# Volume per atom and elastic constant C11 for a set of crystals that contain lead

Below are 7 crystals that contain lead with their volume per atom and elastic constant C11, all computed with RPBE using SIESTA.

| crystal | structure | volume per atom (Å³) | C11 (GPa) |
|---|---|---|---|
| YPbPS | P4/mmm | 25.501 | 124.39 |
| CdPb2S3 | P-3m1 | 26.020 | 80.75 |
| Ge2SnPb | P-4m2 | 33.492 | 67.42 |
| CdPb2Se3 | P-3m1 | 29.291 | 67.14 |
| CdPb2Te3 | P-3m1 | 34.655 | 60.75 |
| MgPb3 | P-6m2 | 31.578 | 42.86 |
| RbPb2PBr2 | P-6m2 | 35.541 | 35.29 |

On the whole, the volume per atom is smaller for crystals whose elastic constant C11 is higher. An exception: Ge2SnPb has a higher elastic constant C11 than CdPb2Se3 (67.42 GPa against 67.14 GPa), yet its volume per atom is larger (33.492 Å³ against 29.291 Å³). Going down the group in CdPb2S3 80.75 GPa, CdPb2Se3 67.14 GPa, CdPb2Te3 60.75 GPa, each substitution decreases the elastic constant C11. Of all entries, YPbPS reaches the highest elastic constant C11, 124.39 GPa, while RbPb2PBr2 has the lowest elastic constant C11, 35.29 GPa.

Compared with measurement, RPBE volumes are usually a little too large and RPBE densities a little too low.